This table covers 18 crystals that contain indium. Its columns hold the elastic constant C33, elastic constant C13 and transverse speed of sound, which we obtain from SevenNet-0 calculations in SevenNet. The column of mean atomic mass needs no calculation. We read it off the formula. Keep in mind that calculations like these do not reveal whether the crystals can all be made. Some of them exist only on paper.

```
crystal             C33 (GPa)  C13 (GPa)  mean atomic mass (u)  transverse speed of sound (km/s)
ScAl2InN4 (P-42m)         241      140.7                  33.7                             4.019
Sc2Al3In2N7 (R3m)         392       90.3                  35.6                             3.837
ScInN2 (P4/nmm)           254      131.1                  46.9                             3.787
Al2GaInO6 (R32)           309      119.8                  33.5                             3.704
Sc3GaInN5 (R3m)           324      115.5                  38.9                             3.460
CrInCN (P4/mmm)           407      131.2                  48.2                             3.093
InBN2 (P-4m2)             304      124.3                  38.4                             3.065
GaIn2BiO6 (R3)            160       81.8                  60.4                             2.525
InFe2Co4Ge (R-3m)         335      172.7                  66.9                             2.205
Sc2GaInSe6 (R3)            89       46.7                  74.8                             1.721
Zn2InAgSe4 (I-42m)         60       41.9                  83.7                             1.630
In3Sb2P (I-4m2)            56       33.6                 103.2                             1.556
In2Ni3Ag (I4mm)           146       99.8                  85.6                             1.520
In2Co (I4/mcm)             69       44.2                  96.2                             1.499
In2BAs2P (I-4m2)          101       48.8                  70.2                             1.450
InCu2Sb (P-6m2)           115       56.3                  90.9                             1.414
CsInPb2F6 (R3)             14       11.5                  77.6                             1.017
In7Au4Sb (R3m)             57       42.9                 142.8                             0.800
```

Of all entries, InFe2Co4Ge shows the highest elastic constant C13 (172.7 GPa), while CsInPb2F6 shows the lowest elastic constant C13 (11.5 GPa). Where the elastic constant C33 is higher, the elastic constant C13 tends to be higher too. Sc2Al3In2N7 and ScAl2InN4 break the tendency. The elastic constant C33 is higher for Sc2Al3In2N7 (392 GPa, against 241 GPa), while the elastic constant C13 is lower for Sc2Al3In2N7 (90.3 GPa, against 140.7 GPa). The 6 crystals that contain nitrogen have a mean elastic constant C13 of 122.2 GPa, while the others average 66.7 GPa.